Listed here are 17 crystals that contain oxygen with their band gaps. These are calculated values, obtained with rev-vdW-DF2 in CP2K, not measurements. The crystal structures were relaxed beforehand with PBEsol, a different method from the one used for the values here. The mean atomic mass is given from the formula of each crystal. No calculation of the structure enters it.

```
crystal    structure  mean atomic mass (u)  band gap (eV)
Mg2SiO4       spinel                 20.10           5.06
CaTiO3           R-3                 27.19           3.70
NbAlO4         P-4m2                 30.65           2.19
MgZn2O3         P3m1                 33.84           1.23
CrTeO6          P4mm                 34.45           0.00
Mg4Ta2O9       P-3c1                 40.21           4.28
CdTiO3           R-3                 41.65           3.02
HfTiO4          C2/m                 48.39           2.76
Sr2HfTiO6       P4mm                 49.76           2.67
ZrHfO4        P2_1/m                 55.62           4.52
ZrHfO4        I4_1/a                 55.62           4.37
ZrHf2NbO8      P-4m2                 55.76           0.00
Ba2ZnTeO6      Fm-3m                 56.36           0.72
ZrHf3O8         Amm2                 62.89           4.51
LaTaO4        P2_1/c                 63.98           3.53
ZrTiPb2O6       I4mm                 64.95           2.12
HfO2        P4_2/nmc                 70.16           4.73
```

Sorting the table by the band gap leaves the mean atomic mass without any clear pattern.